This table holds calculated Young's modulus, bulk modulus and maximum zone-centre phonon frequency without LO shift for 13 crystals that contain germanium. The method was PET-OMAD-S, and the program was UPET 0.3.1. The mean atomic mass is not a calculated result but follows from the formula.

```
crystal              Young's modulus (GPa)  bulk modulus (GPa)  mean atomic mass (u)  max. phonon at Γ, no LO shift (cm⁻¹)
Si3GeO8 (Cmmm)                      452.43               268.6                    24                                 887.6
Ge3C5 (P-43m)                       435.74               219.6                    35                                 850.4
Ru2SiGe (Pmn2_1)                    265.80               214.2                    76                                 397.9
Ta4Si3Ge (Pmmm)                     182.00               181.0                   110                                 400.7
Pt4Si3Ge (Cmc2_1)                   164.33               179.9                   117                                 401.9
Ti3WSi5Ge3 (P2)                     259.39               148.1                    57                                 403.5
Pd2SiGe (Pmn2_1)                    144.26               147.4                    78                                 361.2
Hf4Si3Ge (P2/m)                     137.46               127.7                   109                                 355.8
Si3Ge (P-4m2)                       120.60                82.3                    39                                 482.6
Ge5As3 (Pm-3m)                       74.90                78.2                    73                                 163.4
Ge2SeS (R-3m)                        89.29                65.8                    64                                 186.8
Ca2AgGe (Amm2)                       47.42                38.6                    65                                 197.8
Cs2GeSnCl6 (P4/mmm)                  32.88                26.7                    67                                 234.1
```

Where the bulk modulus is higher, the Young's modulus is mostly higher too. The tendency fails for Ta4Si3Ge and Ti3WSi5Ge3: bulk modulus 181.0 GPa against 148.1 GPa, Young's modulus 182.00 GPa against 259.39 GPa. The crystal with the higher bulk modulus, Ta4Si3Ge, has the lower Young's modulus.